Table of outward shift of the neighbours, defect formation energy and maximum shift of a host atom, calculated with PET-OMAD-S in UPET, covering 8 point defects in crystals that contain molybdenum.

| crystal | crystal structure | defect | mean outward shift of neighbours (Å) | defect formation energy (eV) | max. shift of a host atom (Å) |
|---|---|---|---|---|---|
| NiMoP | P-62m | Mo vacancy, cell of 26 atoms | -0.023 | 0.727 | 0.078 |
| Mo3Si | Pm-3n | Si vacancy, cell of 31 atoms | -0.016 | 4.258 | 0.016 |
| PtMo | WC type | Mo-on-Pt antisite, −1% biaxial strain in the (0001) plane, cell of 36 atoms | -0.009 | 0.469 | 0.026 |
| AlMo3 | Pm-3n | Mo vacancy, cell of 31 atoms | 0.002 | 3.362 | 0.080 |
| MoN | P6_3mc | Mo vacancy (site 1 of 2), cell of 31 atoms | 0.005 | 0.269 | 0.142 |
| TaNb4Mo5 | P4/mmm | Ta-on-Mo antisite (site 3 of 3), cell of 40 atoms | 0.036 | 0.233 | 0.037 |
| Ti3Mo3P4C2 | P-3m1 | P-on-C antisite, cell of 48 atoms | 0.138 | -0.797 | 0.146 |
| MoSeO | P2_13 | Se vacancy, cell of 23 atoms | 0.175 | 1.441 | 0.601 |

Range of outward shift of the neighbours: from -0.023 Å for the Mo vacancy in NiMoP up to 0.175 Å for the Se vacancy in MoSeO. There is a general tendency here for a larger outward shift of the neighbours to go with a larger maximum shift of a host atom. Against the trend, the Mo-on-Pt antisite in PtMo has a maximum shift of a host atom of 0.026 Å, smaller than the 0.078 Å of the Mo vacancy in NiMoP, even though its outward shift of the neighbours of -0.009 Å is larger than the -0.023 Å of the Mo vacancy in NiMoP.

Note on defects: neutral, and energies for atoms swapped with the pure elements.